### Calculated shear modulus, minimum optical phonon frequency, elastic constant C13 and elastic constant C33 for crystals that contain lanthanum

The table lists the shear modulus, minimum optical phonon frequency, elastic constant C13 and elastic constant C33 of 8 crystals that contain lanthanum. All values were calculated with MACE-MPA-0 in MACE 0.3.16.

```
crystal,shear modulus (GPa),min. optical phonon at Γ (cm⁻¹),C13 (GPa),C33 (GPa)
LaGeB12 (P4/mmm),46.78,-151.11,99.83,365.5
LaGd3O6 (P3m1),25.47,51.43,87.56,150.4
LaSmCuO4 (I4mm),56.04,112.42,69.70,190.8
RbLaBi (I4/mmm),11.57,45.60,8.73,33.9
La3Al2FeO9 (P4/mmm),110.73,53.95,122.42,311.2
LaAl2C (P6_222),14.02,57.96,54.21,136.1
NaLaZr2O6 (P4/mmm),69.29,-97.17,105.76,322.5
Ba2La2CuO6 (I4/mmm),43.17,-60.62,61.93,142.2
```

As a rule of thumb, a higher elastic constant C13 comes with a higher shear modulus in this table. Some crystals do not follow it. One exception is LaGeB12. It has a higher elastic constant C13 than LaSmCuO4 (99.83 GPa against 69.70 GPa), but its shear modulus is lower (46.78 GPa against 56.04 GPa). Among these crystals, the shear modulus of La3Al2FeO9 is highest, at 110.73 GPa. The shear modulus of RbLaBi is lowest, at 11.57 GPa.

In the phonon table, imaginary frequencies have a minus sign. Any structure with such a frequency is not stable in this form. The calculations cannot tell whether each crystal can be made. Some of them are known only from calculations.